**Mean nearest-neighbour distance and lattice parameter b of crystals of space group Pm that contain selenium**

For 8 crystals of space group Pm that contain selenium, the mean nearest-neighbour distance and lattice parameter b were calculated with r2SCAN+D4, using VASP. The values are given in the table below. The mean atomic mass is determined by the formula alone and does not come from the calculations.

\begin{tabular}{lrrr}
\hline
crystal & mean nearest-neighbour distance (Å) & mean atomic mass (u) & b (Å) \\
\hline
AlInTeSe & 2.5610 & 87 & 4.02 \\
Zn3CdTe2Se2 & 2.5277 & 90 & 4.21 \\
AlGaIn2Te2Se2 & 2.5733 & 92 & 4.03 \\
Bi4SeS3Cl4 & 2.7345 & 96 & 4.00 \\
Sb2TeSeS & 2.8180 & 96 & 4.07 \\
GaInTeSe & 2.5742 & 98 & 4.04 \\
Sb4Te2Se3S & 2.8674 & 101 & 4.09 \\
Bi4Se3SCl4 & 2.7884 & 104 & 4.00 \\
\hline
\end{tabular}

The mean atomic mass and the lattice parameter b do not appear to be related in any clear way here.